Computed mean nearest-neighbour distance and minimum optical phonon frequency for crystals that contain cobalt

The table collects the calculated mean nearest-neighbour distance and minimum optical phonon frequency of 12 crystals that contain cobalt, obtained with PBE as implemented in VASP.

\begin{tabular}{lrrr}
\hline
crystal & structure & mean nearest-neighbour distance (Å) & min. optical phonon at Γ (cm⁻¹) \\
\hline
CoCu2 & fluorite & 2.40 & 165 \\
Co3Ir & Cu3Au type & 2.56 & 133 \\
FeCo2Si & Heusler & 2.43 & 233 \\
Li4CoF7 & F-43m & 1.86 & 83 \\
CoB & Cmcm & 1.96 & 191 \\
Fe2CoPd & P4/mmm & 2.52 & 113 \\
TaCo2Rh & P4/mmm & 2.63 & 132 \\
CoRuSi2 & P4/mmm & 2.46 & 123 \\
CoCu3 & Cu3Au type & 2.55 & 166 \\
CoAuSi2 & Pmc2\_1 & 2.32 & 55 \\
MnCoNiPd & Pmm2 & 2.50 & 124 \\
CoPdSi2 & P4/mmm & 2.48 & 51 \\
\hline
\end{tabular}

The highest minimum optical phonon frequency in the table is found for FeCo2Si (233 cm⁻¹), and the lowest minimum optical phonon frequency for CoPdSi2 (51 cm⁻¹). A clear correlation between minimum optical phonon frequency and mean nearest-neighbour distance is not found in the present data.